### Effective electron mass, density and volume per atom of crystals that contain platinum

The effective electron mass, density and volume per atom of 12 crystals that contain platinum were calculated with r2SCAN+D3(BJ) in VASP and are gathered in the table that follows.

\begin{tabular}{lrrr}
\hline
crystal & electron mass (mₑ) & density (g/cm³) & volume per atom (Å³) \\
\hline
ZrPtSn2Se8 (P2/m) & 0.477 & 6.29 & 25.416 \\
Zr2PtS6 (P-31m) & 0.995 & 4.81 & 21.847 \\
ZrPtSe2S2 (Pm) & 0.394 & 6.45 & 21.808 \\
HfPtSnS6 (Cm) & 1.108 & 5.92 & 21.332 \\
PtSnS4 (P3m1) & 0.532 & 5.82 & 21.031 \\
ZrPtS4 (P2/m) & 0.450 & 5.58 & 20.571 \\
HfPtS4 (P2/m) & 0.454 & 6.78 & 20.478 \\
Pt3SnS8 (P-3m1) & 0.449 & 6.73 & 19.737 \\
PdPt3S8 (R-3m) & 0.373 & 6.69 & 19.611 \\
Pt4SeS7 (P3m1) & 0.287 & 7.96 & 18.845 \\
PtS2 (CdI2 type) & 0.301 & 7.76 & 18.500 \\
PtO2 (CdI2 type) & 0.876 & 10.93 & 11.501 \\
\hline
\end{tabular}

- No crystal here exceeds PtO2 in density, and none falls below Zr2PtS6, whose value of 4.81 g/cm³ compares with 10.93 g/cm³ for PtO2.
- Sorting the table by density shows the volume per atom changing in the opposite direction in most cases, if not in all.
- Not every pair follows it, however. For ZrPtSn2Se8 the density is 6.29 g/cm³ and for ZrPtS4 it is 5.58 g/cm³, so ZrPtSn2Se8 has the higher density, but its volume per atom of 25.416 Å³ is larger than the 20.571 Å³ found for ZrPtS4.
- Although ZrPtSn2Se8 has the larger volume per atom, it is the denser of the two because its atoms are heavier on average, at 96.29 u against 69.09 u for ZrPtS4.
- Taking only the 4 crystals that contain zirconium, the density averages 5.78 g/cm³, whereas the others average 7.32 g/cm³.